Crystals of space group Cmcm: calculated effective electron mass and density

Below are the calculated effective electron mass and density of 11 crystals of space group Cmcm. All values come from PBEsol calculations in the unnamed plane-wave code.

```
crystal,electron mass (mₑ),density (g/cm³)
BaLuIO2,0.340,6.6
CrAg2O4,1.368,5.9
Rb2PbO3,0.422,5.8
KAuS,0.446,5.5
Y2TlCuS4,0.582,5.4
K2PbO3,0.450,4.9
BaPIO2,1.048,4.9
KAg2I3,0.254,4.9
MgZr2O5,1.484,4.5
BaCaSO,0.663,4.1
AgC2N3,0.391,3.3
```

Among these crystals, the density is highest for BaLuIO2, at 6.6 g/cm³, and lowest for AgC2N3, at 3.3 g/cm³. For these crystals, the effective electron mass and the density appear unrelated.